## Calculated volume per atom and density of crystals of space group R3m

The table lists the volume per atom and density of 7 crystals of space group R3m, calculated with r2SCAN+D3(BJ)-ATM+SOC in the unnamed plane-wave code.

<table>
<tr><th>crystal</th><th>volume per atom (Å³)</th><th>density (g/cm³)</th></tr>
<tr><td>HgCdTe2</td><td>34.7</td><td>6.8</td></tr>
<tr><td>MgHgTe2</td><td>33.9</td><td>5.9</td></tr>
<tr><td>HgZnTe2</td><td>31.3</td><td>6.9</td></tr>
<tr><td>In4SbAsP2</td><td>28.3</td><td>5.3</td></tr>
<tr><td>ZnBeTe2</td><td>25.2</td><td>5.4</td></tr>
<tr><td>Al4SbAsP2</td><td>22.9</td><td>3.3</td></tr>
<tr><td>ZnBeSe2</td><td>19.7</td><td>4.9</td></tr>
</table>

HgCdTe2 has the largest volume per atom in the table, 34.7 Å³. The smallest is that of ZnBeSe2, 19.7 Å³. The table shows a broad positive relation between volume per atom and density: a larger volume per atom usually accompanies a higher density.

An exception is HgCdTe2: its volume per atom is larger than that of HgZnTe2 (34.7 Å³ against 31.3 Å³), yet its density is lower (6.8 g/cm³ against 6.9 g/cm³). The density of a crystal is the mean atomic mass over the volume per atom. For mass in u and volume in Å³, the factor 1.6605 converts the quotient to g/cm³. For the 3 members that contain mercury, the mean volume per atom is 33.3 Å³. For all other members it is 24.0 Å³.